Crystals of four elements compared by formation energy and volume per atom

The table lists formation energy and volume per atom for 18 crystals of four elements. All values were calculated with r2SCAN in the unnamed plane-wave code.

```
crystal	structure	formation energy (eV/atom)	volume per atom (Å³)
LiV2HO6	R3	-2.073	8.6
Mg2TiSnO6	R3	-2.750	10.8
Al3Ga2InN6	Cm	-1.000	11.5
InAuSnO4	Pmc2_1	-1.269	13.2
KScZr2O6	Pmm2	-3.299	14.2
ZrWMo2Si4	Pmm2	-0.182	15.7
RuPbBi2O6	Pmm2	-0.962	16.4
Zr4Ti4Ag3Au	I4mm	-0.144	19.1
MgZn4SeS4	R3m	-1.087	20.8
YInPt2Sb	P4/nmm	-0.715	22.4
ZrZnCu2Se4	I-4	-0.767	23.1
ScGa2InSe6	P-3m1	-0.866	24.9
CdNiTeSe	R3m	-0.313	25.7
NaScBi2As2	Pmm2	-0.458	25.8
Cd2GeSnAs4	I-4	-0.177	26.8
PbSbS2Br	C2/m	-0.634	29.1
Al5In2Sb6As	Cm	-0.287	29.9
K2ZnPbAs2	P-6m2	-0.298	31.5
```

Of all the crystals here, K2ZnPbAs2 has the largest volume per atom. Its value is 31.5 Å³. The smallest volume per atom is that of LiV2HO6, 8.6 Å³. There is a tendency here. Crystals with a larger volume per atom mostly show a higher formation energy too. Take PbSbS2Br and Zr4Ti4Ag3Au. PbSbS2Br has the larger volume per atom, 29.1 Å³ against 19.1 Å³. But its formation energy is lower, -0.634 eV/atom against -0.144 eV/atom. Of the crystals listed, 5 contain oxygen. On average their volume per atom is 12.6 Å³, against 23.6 Å³ for the rest.